For 9 crystals of space group P3m1 we have calculated the effective electron mass, volume per atom and band gap with r2SCAN, and the runs were done in VASP. The results are tabulated below.

| crystal | electron mass (mₑ) | volume per atom (Å³) | band gap (eV) |
|---|---|---|---|
| Lu2YSc3O9 | 1.38 | 12.1 | 3.843 |
| Al5GaP6 | 0.33 | 20.4 | 1.831 |
| SrAlSnH | 0.28 | 22.4 | 0.861 |
| BeCd5Se3S3 | 0.15 | 25.3 | 1.227 |
| MgPbS2 | 0.52 | 28.2 | 1.450 |
| Al5InSb4As2 | 0.10 | 28.2 | 0.704 |
| AlGa5Sb6 | 0.03 | 29.0 | 0.485 |
| CdPbS2 | 0.42 | 30.0 | 1.471 |
| CdHgSnSe3 | 0.16 | 32.0 | 0.539 |

The band gap is largest for Lu2YSc3O9 (3.843 eV) and smallest for AlGa5Sb6 (0.485 eV). On the whole, crystals with a larger effective electron mass also have a larger band gap. The tendency is not without exceptions. MgPbS2 goes against this: its effective electron mass is larger than that of Al5GaP6 (0.52 mₑ against 0.33 mₑ), yet its band gap is smaller (1.450 eV against 1.831 eV).

Calculations of this kind do not show whether all of these crystals can be made, and some exist only on paper.